The table lists the minimum optical phonon frequency and effective hole mass of 8 crystals of space group I4_1/a. All values were calculated with PBEsol in VASP 6.6.1.

| crystal | min. optical phonon at Γ (cm⁻¹) | hole mass (mₑ) |
|---|---|---|
| YAsO4 | 148.9 | 1.7 |
| BaMoS4 | -33.7 | 1.1 |
| WPbO4 | 52.0 | 1.4 |
| BaMoSe4 | -29.9 | 0.8 |
| ZrTiO4 | 123.9 | 1.7 |
| TlTcO4 | 41.1 | 1.1 |
| AuReO4 | 28.9 | 1.5 |
| LuVO4 | 112.5 | 2.0 |

The largest value of the minimum optical phonon frequency is 148.9 cm⁻¹, for YAsO4. The smallest is -33.7 cm⁻¹, for BaMoS4. Crystals with a larger effective hole mass mostly have a higher minimum optical phonon frequency. LuVO4 is an exception. Its effective hole mass is larger than that of YAsO4 (2.0 mₑ against 1.7 mₑ). But its minimum optical phonon frequency is lower: 112.5 cm⁻¹ against 148.9 cm⁻¹.

If a phonon frequency in the table is negative, read it as imaginary. This means the structure is not stable in this form.